The table lists the defect formation energy and maximum gap near the Fermi level of 10 sodium vacancies, calculated with r2SCAN in GPAW.

<table>
<tr><th>crystal</th><th>crystal structure</th><th>defect</th><th>defect formation energy (eV)</th><th>max. gap near the Fermi level (eV)</th></tr>
<tr><td>Na2MoO4</td><td>spinel</td><td>Na vacancy, cell of 27 atoms</td><td>5.543</td><td>4.59</td></tr>
<tr><td>NaH</td><td>rock salt</td><td>Na vacancy, cell of 53 atoms</td><td>2.925</td><td>4.37</td></tr>
<tr><td>NaLi3H4</td><td>Pm-3m</td><td>Na vacancy, cell of 31 atoms</td><td>3.286</td><td>4.09</td></tr>
<tr><td>NaReO4</td><td>I4_1/a</td><td>Na vacancy, cell of 23 atoms</td><td>6.268</td><td>3.80</td></tr>
<tr><td>KNaNbSbO6</td><td>F-43m</td><td>Na vacancy, cell of 39 atoms</td><td>4.588</td><td>3.26</td></tr>
<tr><td>NaYS2</td><td>R-3m</td><td>Na vacancy, cell of 27 atoms</td><td>3.993</td><td>2.78</td></tr>
<tr><td>Na3BN2</td><td>P2_1/c</td><td>Na vacancy (4-fold site), cell of 23 atoms</td><td>2.699</td><td>2.23</td></tr>
<tr><td>NaCuSe</td><td>P4/nmm</td><td>Na vacancy, cell of 23 atoms</td><td>1.560</td><td>0.72</td></tr>
<tr><td>Na2PtC2</td><td>P-3m1</td><td>Na vacancy, cell of 29 atoms</td><td>2.322</td><td>0.54</td></tr>
<tr><td>NaCdSb</td><td>Pnma</td><td>Na vacancy, cell of 23 atoms</td><td>1.560</td><td>0.51</td></tr>
</table>

Crystals with a higher defect formation energy mostly also have a larger maximum gap near the Fermi level. The trend is broken by the Na vacancy in KNaNbSbO6 and the Na vacancy in NaH. With 4.588 eV, the Na vacancy in KNaNbSbO6 has a higher defect formation energy than the Na vacancy in NaH with 2.925 eV, but the maximum gap near the Fermi level of the Na vacancy in KNaNbSbO6 (3.26 eV) is smaller than that of the Na vacancy in NaH (4.37 eV).

Here the defects carry no charge, and the energies are calculated for atoms exchanged with the pure elements.